Crystals that contain nickel: maximum zone-centre phonon frequency without LO shift, minimum optical phonon frequency and Young's modulus

Calculations with MACE 0.3.16 at the MACE-MPA-0 level have now been completed for 12 crystals that contain nickel, and the table gives their maximum zone-centre phonon frequency without LO shift, minimum optical phonon frequency and Young's modulus. As for the mean atomic mass, it is given by the formula rather than computed.

```
crystal           max. phonon at Γ, no LO shift (cm⁻¹)  min. optical phonon at Γ (cm⁻¹)  Young's modulus (GPa)  mean atomic mass (u)
NiPtRuSi6 (Imm2)                                   351                               62                  66.22                 58.15
NiAuSn2 (P-31m)                                    211                               44                  78.19                123.27
MnNiRuGe (F-43m)                                   221                              170                 120.24                 71.83
Al3InNi2 (Fmm2)                                    298                              114                 120.54                 52.19
CoNi3Ag4 (R3m)                                     246                               32                 121.61                 83.31
AlNi2Si (P4/mmm)                                   339                              120                 122.38                 43.11
NiPd (P-3m1)                                       262                               64                 155.18                 82.56
CoNi2TeO6 (R3)                                     655                              120                 180.24                 39.99
Fe3Ni2Pt (Cmmm)                                    239                              121                 198.00                 80.00
Co6NiPt (Pmm2)                                     280                               89                 242.88                 75.92
Fe3Ni7Pt2 (Pmmm)                                   261                               84                 263.67                 80.71
Co4Ni (C2/m)                                       244                              147                 283.75                 58.89
```

The highest maximum zone-centre phonon frequency without LO shift in the table belongs to CoNi2TeO6, at 655 cm⁻¹, and the lowest to NiAuSn2, at 211 cm⁻¹. Where the maximum zone-centre phonon frequency without LO shift is higher, the mean atomic mass is usually lower. Against this trend, NiPd has a higher maximum zone-centre phonon frequency without LO shift than MnNiRuGe (262 cm⁻¹ and 221 cm⁻¹), but its mean atomic mass of 82.56 u is higher than the 71.83 u of MnNiRuGe. One more exception appears for CoNi3Ag4 and Fe3Ni2Pt. Even though CoNi3Ag4 has the higher maximum zone-centre phonon frequency without LO shift, 246 cm⁻¹ versus 239 cm⁻¹ for Fe3Ni2Pt, the mean atomic mass of CoNi3Ag4 is higher, with 83.31 u versus 80.00 u.